# Data set on crystals of four elements: Young's modulus and elastic constant C11

This section reports the Young's modulus and elastic constant C11 of 13 crystals of four elements. The values were calculated with UPET 0.3.1, using PET-OMAD-S. Unlike the other columns, the mean atomic mass is obtained directly from the composition.

| crystal | structure | Young's modulus (GPa) | C11 (GPa) | mean atomic mass (u) |
|---|---|---|---|---|
| TaNb3V2N6 | P-62m | 499.8 | 542.66 | 53.80 |
| HfTiRuN3 | P3m1 | 385.1 | 499.62 | 61.57 |
| ZrTaWC3 | P3m1 | 412.0 | 495.83 | 82.01 |
| TiTaNbN3 | P3m1 | 339.0 | 453.42 | 60.62 |
| HfAlIrRu | F-43m | 291.5 | 372.65 | 124.69 |
| Ti3V3GaGe | R3 | 133.0 | 202.93 | 54.85 |
| ZnAl4As4S | R3m | 90.2 | 121.95 | 50.51 |
| LiZnPtSn | F-43m | 65.7 | 112.04 | 96.53 |
| LiGaInPt | F-43m | 52.3 | 108.35 | 96.64 |
| MgSnTeSe | R3m | 61.2 | 79.07 | 87.40 |
| CdSnTeSe | P4/mmm | 64.0 | 77.96 | 109.42 |
| K2InAgBr6 | Fm-3m | 25.7 | 48.08 | 78.03 |
| CsKMgTe2 | P-4m2 | 19.8 | 30.12 | 90.30 |

The Young's moduli range from 19.8 GPa for CsKMgTe2 to 499.8 GPa for TaNb3V2N6. When the crystals are compared in pairs, the one with the higher Young's modulus usually also has the higher elastic constant C11.

This does not hold for CdSnTeSe compared with LiGaInPt. With a higher Young's modulus, 64.0 GPa versus 52.3 GPa, CdSnTeSe nonetheless has a lower elastic constant C11, 77.96 GPa versus 108.35 GPa. Averaged over the 3 crystals that contain tantalum, the Young's modulus is 416.9 GPa. For the remaining crystals the mean is 118.9 GPa.